### Lattice parameter a, density and maximum zone-centre phonon frequency without LO shift in a set of crystals of space group Fm-3m

The table lists 8 crystals of space group Fm-3m. For each, it gives the lattice parameter a, density and maximum zone-centre phonon frequency without LO shift. All values were calculated with MACE-MPA-0+D3(BJ) in MACE.

```
crystal      a (Å)  density (g/cm³)  max. phonon at Γ, no LO shift (cm⁻¹)
HfTiPb2O6   8.0808             9.27                                   810
Ba2TiPbO6   8.3075             7.25                                   713
Sr2TiPbO6   8.1665             6.42                                   774
KLaSn2O6    8.1322             6.32                                   812
NaLaSn2O6   8.0911             6.21                                   838
LiLaSn2O6   8.0699             6.06                                   847
Cs2InCuI6  11.6021             5.13                                   125
Sr2ScNbO6   8.1424             5.03                                   830
```

The top value of the maximum zone-centre phonon frequency without LO shift belongs to LiLaSn2O6: 847 cm⁻¹. The bottom value belongs to Cs2InCuI6: 125 cm⁻¹. The lattice parameter a and the maximum zone-centre phonon frequency without LO shift tend to move in opposite directions. A larger lattice parameter a usually comes with a lower maximum zone-centre phonon frequency without LO shift. Sr2ScNbO6 and HfTiPb2O6 break this trend. Sr2ScNbO6 has the larger lattice parameter a of the two, 8.1424 Å against 8.0808 Å. Yet its maximum zone-centre phonon frequency without LO shift is higher: 830 cm⁻¹ against 810 cm⁻¹.

Not all of these crystals may be possible to make. Calculations of this kind cannot tell. Some are known only on paper.